Crystals that contain cadmium compared by Poisson's ratio, basal-plane lattice thermal conductivity at 300 K, mean nearest-neighbour distance and elastic constant C11

Each row of the table belongs to one of 6 crystals that contain cadmium and gives Poisson's ratio, basal-plane lattice thermal conductivity at 300 K, mean nearest-neighbour distance and elastic constant C11, calculated with PET-OMAD-S in UPET 0.3.1.

```
crystal    structure  Poisson's ratio  basal-plane lattice thermal conductivity at 300 K (W/(m K))  mean nearest-neighbour distance (Å)  C11 (GPa)
Zn3CdSeS3       P3m1             0.32                                                        10.68                               2.3674      101.2
MgBeCdS3        P3m1             0.36                                                         8.22                               2.2845       87.8
MgCd2Se3        P3m1             0.37                                                         4.98                               2.6029       72.0
CdTe        wurtzite             0.35                                                         4.84                               2.8120       57.7
Cd2HgTe3        P3m1             0.36                                                         1.57                               2.8149       60.0
KLiCdTe2       I-4m2             0.33                                                         0.74                               3.0191       45.5
```

The elastic constant C11 and the basal-plane lattice thermal conductivity at 300 K tend to rise together: a crystal whose elastic constant C11 is higher usually has a higher basal-plane lattice thermal conductivity at 300 K. Cd2HgTe3 runs against this: its elastic constant C11 is higher than that of CdTe (60.0 GPa against 57.7 GPa), yet its basal-plane lattice thermal conductivity at 300 K, 1.57 W/(m K), is lower than the 4.84 W/(m K) of CdTe.

A mean elastic constant C11 of 54.4 GPa belongs to the 3 crystals that contain tellurium. For the remaining crystals it is 87.0 GPa. Looking at the elastic constant C11 alone, the range runs from 45.5 GPa for KLiCdTe2 to 101.2 GPa for Zn3CdSeS3.